Computed density, formation energy and mean nearest-neighbour distance across crystals of four elements

The table lists the density, formation energy and mean nearest-neighbour distance of 8 crystals of four elements, calculated with PBE+D3(BJ) in GPAW. Unlike the other columns, the mean atomic mass was not calculated but taken from the formula.

| crystal | structure | mean atomic mass (u) | density (g/cm³) | formation energy (eV/atom) | mean nearest-neighbour distance (Å) |
|---|---|---|---|---|---|
| ZrV2H2O6 | P-3m1 | 26.47 | 3.0 | -1.95 | 1.7053 |
| KNbSb2O6 | P4mm | 47.15 | 5.0 | -1.71 | 2.0781 |
| TaW3SeS7 | P3m1 | 86.32 | 8.0 | -0.95 | 2.4327 |
| TiWMo2Se8 | P-6m2 | 87.95 | 7.3 | -0.72 | 2.5332 |
| TaPt2Se2S4 | P-3m1 | 95.25 | 8.3 | -0.61 | 2.4519 |
| TaNbTe2Se2 | P-6m2 | 114.50 | 8.2 | -0.58 | 2.6921 |
| NbMoSn2S8 | Pmm2 | 56.90 | 4.6 | -0.54 | 2.4723 |
| ReW2MoSe8 | Pm | 106.80 | 8.8 | -0.45 | 2.5287 |

- TaNbTe2Se2 shows the largest mean nearest-neighbour distance, 2.6921 Å. At the other end, ZrV2H2O6 has the smallest mean nearest-neighbour distance, 1.7053 Å.
- Crystals with a larger mean nearest-neighbour distance tend to have a higher mean atomic mass as well.
- A departure from this pattern appears for TiWMo2Se8 and TaPt2Se2S4. The mean nearest-neighbour distance is larger for TiWMo2Se8 (2.5332 Å) than for TaPt2Se2S4 (2.4519 Å), yet the mean atomic mass is lower for TiWMo2Se8 (87.95 u) than for TaPt2Se2S4 (95.25 u).
- Despite a similar mean nearest-neighbour distance, 2.4519 Å for TaPt2Se2S4 and 2.4723 Å for NbMoSn2S8, the two crystals differ clearly in mean atomic mass: 95.25 u against 56.90 u.